Crystals that contain scandium: c-axis phonon-limited hole mobility at 300 K and longitudinal speed of sound

In this experiment 7 crystals that contain scandium were calculated with PBEsol in Quantum ESPRESSO, and their c-axis phonon-limited hole mobility at 300 K and longitudinal speed of sound are set out below. For the mobility, the bands were fitted to HSE06 in VASP, and the electron–phonon couplings come from a GGA in Quantum ESPRESSO.

| crystal | c-axis phonon-limited hole mobility at 300 K (cm²/(V s)) | longitudinal speed of sound (km/s) |
|---|---|---|
| Y2ScGaN4 (R-3m) | 293.15 | 7.2 |
| ScAlGaN3 (P3m1) | 231.54 | 9.0 |
| ScGa2N3 (I-4m2) | 102.49 | 7.1 |
| ScAlN2 (P-4m2) | 94.63 | 8.6 |
| YScIn2N4 (R3m) | 60.36 | 6.9 |
| Sc2InN3 (I-4m2) | 49.05 | 6.6 |
| YScN2 (R3m) | 15.30 | 6.5 |

On the whole, the longitudinal speed of sound is higher where the c-axis phonon-limited hole mobility at 300 K is higher. The tendency fails for Y2ScGaN4 relative to ScAlGaN3: the c-axis phonon-limited hole mobility at 300 K is higher for Y2ScGaN4 (293.15 cm²/(V s), as against 231.54 cm²/(V s)), whereas the longitudinal speed of sound is lower (7.2 km/s, as against 9.0 km/s). ScAlGaN3 shows the highest longitudinal speed of sound in the table (9.0 km/s), YScN2 the lowest (6.5 km/s).